### Results for crystals with the fluorite structure: maximum zone-centre phonon frequency without LO shift, formation energy and lattice parameter a

The table lists the maximum zone-centre phonon frequency without LO shift, formation energy and lattice parameter a of 11 crystals with the fluorite structure, calculated with LDA in VASP 6.6.1. We take the mean atomic mass from the formula, not from the calculations.

```
crystal	mean atomic mass (u)	max. phonon at Γ, no LO shift (cm⁻¹)	formation energy (eV/atom)	a (Å)
SrF2	41.87	303	-4.210	5.68
BaCl2	69.41	175	-2.807	7.17
TiSi2	34.68	313	0.080	5.84
CaCl2	36.99	206	-2.612	6.53
CoSi2	38.37	348	-0.617	5.29
CoCu2	62.01	269	0.741	5.35
SiO2	20.03	616	-2.089	4.52
PdSn2	114.61	145	-0.447	6.40
SrCl2	52.84	191	-2.732	6.81
NiW2	142.12	181	0.783	5.67
CeO2	57.37	446	-3.838	5.36
```

In general, the maximum zone-centre phonon frequency without LO shift falls as the lattice parameter a rises, although not in every case. TiSi2 departs from this tendency: its lattice parameter a is larger than that of CoCu2 (5.84 Å against 5.35 Å), yet its maximum zone-centre phonon frequency without LO shift is higher (313 cm⁻¹ against 269 cm⁻¹). Likewise, CaCl2 reaches a larger lattice parameter a than NiW2, 6.53 Å compared with 5.67 Å, while its maximum zone-centre phonon frequency without LO shift is higher, with 206 cm⁻¹ for CaCl2 and 181 cm⁻¹ for NiW2. SiO2 has the highest maximum zone-centre phonon frequency without LO shift in the table, at 616 cm⁻¹, and PdSn2 the lowest, at 145 cm⁻¹.